**Computed density and lattice parameter a of crystals of the CsCl type**

For 12 crystals of the CsCl type, the table reports the density and lattice parameter a. These are calculated values: VASP was used with PBEsol+D3(BJ) throughout. The mean atomic mass depends only on the formula and is listed for reference, not as a calculated result.

| crystal | density (g/cm³) | mean atomic mass (u) | a (Å) |
|---|---|---|---|
| InPd | 11.1 | 110.6 | 3.210 |
| TiPd | 8.7 | 77.1 | 3.092 |
| NaCl | 2.5 | 29.2 | 3.379 |
| SnTe | 7.9 | 123.2 | 3.726 |
| PbSe | 9.8 | 143.1 | 3.650 |
| LaHg | 10.5 | 169.8 | 3.768 |
| MgB | 2.6 | 17.6 | 2.836 |
| WS | 13.9 | 108.0 | 2.953 |
| BaZn | 5.6 | 101.4 | 3.928 |
| AlRh | 8.5 | 64.9 | 2.944 |
| LiF | 2.8 | 13.0 | 2.481 |
| YTl | 9.8 | 146.6 | 3.678 |

Looking at the lattice parameter a and the mean atomic mass side by side, the two tend to rise together. BaZn and PbSe go against this tendency. The lattice parameter a of BaZn (3.928 Å) is larger than that of PbSe (3.650 Å), yet its mean atomic mass (101.4 u) is lower than the mean atomic mass of PbSe (143.1 u).